For 18 crystals that contain germanium, the formation energy, density and volume per atom given below were calculated with MACE-MPA-0 in MACE 0.3.16.

| crystal | formation energy (eV/atom) | density (g/cm³) | volume per atom (Å³) |
|---|---|---|---|
| FeGe (P6_3/mmc) | 0.3808 | 6.147 | 17.354 |
| Si4Ge2Sn3C5 (Cm) | 0.2954 | 5.106 | 15.652 |
| Si4Ge2SnC3 (P3m1) | 0.0498 | 4.607 | 14.862 |
| GaAuGeTe4 (I-4) | -0.1862 | 6.315 | 31.919 |
| Ge2CSO (Cc) | -0.2077 | 3.838 | 17.766 |
| ZnGeSe3 (R-3) | -0.2565 | 4.955 | 25.131 |
| Ta3Nb3Ge2 (R32) | -0.2566 | 11.888 | 16.880 |
| HfGeSn2N4 (Cm) | -0.3201 | 7.223 | 15.650 |
| HfRu2Ge (P4/mmm) | -0.5582 | 12.301 | 15.296 |
| Hf4Co7Ge6 (Im-3m) | -0.5873 | 10.783 | 14.152 |
| TiCoGe (P-62m) | -0.6078 | 7.212 | 13.771 |
| Zr2Pt2Si3Ge (Pmm2) | -0.6588 | 8.950 | 16.919 |
| Hf2TiCo3SiGe2 (Pm) | -0.6836 | 9.583 | 14.535 |
| Hf4Ni4SiGe3 (P-43m) | -0.7301 | 9.988 | 16.551 |
| Ge3N2O3 (Cmc2_1) | -0.8917 | 5.400 | 11.297 |
| NaAgGeO3 (Pmm2) | -1.3492 | 4.662 | 14.930 |
| NaGaGe2O6 (C2/c) | -1.9209 | 4.614 | 12.018 |
| Zr2SiGeO8 (Cmmm) | -2.7648 | 5.160 | 11.027 |

At the top of the volume per atom scale stands GaAuGeTe4 with 31.919 Å³, at the bottom Zr2SiGeO8 with 11.027 Å³. Ordered by volume per atom, the crystals fall roughly into the same order of formation energy. Zr2Pt2Si3Ge is an exception: its volume per atom is larger than that of Si4Ge2SnC3 (16.919 Å³ against 14.862 Å³), yet its formation energy is lower (-0.6588 eV/atom against 0.0498 eV/atom). The same irregularity appears for ZnGeSe3 relative to Si4Ge2Sn3C5: a larger volume per atom of 25.131 Å³, compared with 15.652 Å³, goes with a lower formation energy of -0.2565 eV/atom, compared with 0.2954 eV/atom. Si4Ge2SnC3 and NaAgGeO3 are almost alike in volume per atom, at 14.862 Å³ and 14.930 Å³, while their values of formation energy, 0.0498 eV/atom and -1.3492 eV/atom, are well apart.

Whether every crystal listed here can actually be made is not settled by such calculations, and some are known only on paper.